**Table of maximum zone-centre phonon frequency without LO shift and density, crystals that contain scandium**

We calculated maximum zone-centre phonon frequency without LO shift and density for 14 crystals that contain scandium. The runs used SevenNet-l3i5 in SevenNet 0.13.0. Results are in the table.

| crystal | max. phonon at Γ, no LO shift (cm⁻¹) | density (g/cm³) |
|---|---|---|
| Sc2TiAlO6 (Fm-3m) | 884.70 | 4.1 |
| YSc2Al3O9 (Cmmm) | 839.12 | 4.5 |
| LiScZrHfO6 (I-4) | 820.67 | 5.5 |
| ScZrTaO6 (P4_2nm) | 785.30 | 6.1 |
| Ca2ScNbO6 (P4/mmm) | 781.66 | 3.9 |
| ScAlO3 (R-3c) | 722.22 | 4.1 |
| YScAl2N4 (P2/m) | 715.72 | 4.7 |
| ScNbPb2O6 (Pmm2) | 694.66 | 7.5 |
| ScTaO4 (P-4m2) | 671.62 | 7.4 |
| MgSc2NbO6 (R32) | 663.74 | 4.1 |
| YSc4GaN6 (P2/m) | 651.92 | 4.9 |
| LaYSc2O6 (Cm) | 635.52 | 5.0 |
| ScP (rock salt) | 278.65 | 3.4 |
| Sc6GaTe2 (P-62m) | 215.61 | 4.8 |

In this table the density and the maximum zone-centre phonon frequency without LO shift show no clear relation. The maximum zone-centre phonon frequency without LO shift ranges from 215.61 cm⁻¹ for Sc6GaTe2 to 884.70 cm⁻¹ for Sc2TiAlO6.